### Calculated density of states near the Fermi level and Fermi velocity of crystals that contain zirconium

Calculated values of the density of states near the Fermi level and Fermi velocity are given below for 13 crystals that contain zirconium. They were obtained with PBE, using Elk 10.4.9. Prior to these calculations, the structures had been relaxed with PBEsol. Unlike the other quantities, the mean atomic mass follows from the formula and is not a calculated result.

```
crystal,structure,DOS within 0.2 eV of the Fermi level (states/eV per atom),mean atomic mass (u),mean Fermi velocity (×10⁵ m/s)
CeZr,R-3m,2.305,115.7,2.757
ZrAs,rock salt,0.504,83.1,7.230
ZrWN2,P-6m2,0.388,75.8,6.161
ZrHfCN,P3m1,0.310,73.9,5.173
ZrNbSi,P3m1,0.629,70.7,4.451
ZrMoH,Amm2,0.602,62.7,5.073
ZrMoP2,Imm2,0.283,62.3,2.653
ZrP,rock salt,0.459,61.1,7.840
ZrMoSi2,R-3m,0.632,60.8,3.496
ZrNbSi2,R-3m,0.550,60.1,3.830
ZrN,NiAs type,0.368,52.6,4.641
ZrAl3,Cu3Au type,0.447,43.0,7.174
ZrTiN2,P-6m2,0.274,41.8,4.250
```

No clear relation between the density of states near the Fermi level and the Fermi velocity can be discerned in this table.